# Lattice parameter c and maximum zone-centre phonon frequency without LO shift of crystals of space group Cmcm that contain oxygen from calculation

Below are the calculated lattice parameter c and maximum zone-centre phonon frequency without LO shift of 6 crystals of space group Cmcm that contain oxygen. All values come from CHGNet 0.3.0 calculations in the chgnet package.

| crystal | c (Å) | max. phonon at Γ, no LO shift (cm⁻¹) |
|---|---|---|
| BiAsO4 | 7.690 | 760.56 |
| CdSeO4 | 7.351 | 794.42 |
| CuSeO4 | 6.677 | 695.56 |
| MgSeO4 | 6.652 | 838.88 |
| K2SeOF4 | 6.644 | 892.51 |
| NbAsO4 | 6.283 | 742.46 |

For these crystals, the maximum zone-centre phonon frequency without LO shift and the lattice parameter c appear unrelated. Of the crystals listed, K2SeOF4 has the highest maximum zone-centre phonon frequency without LO shift (892.51 cm⁻¹) and CuSeO4 the lowest (695.56 cm⁻¹).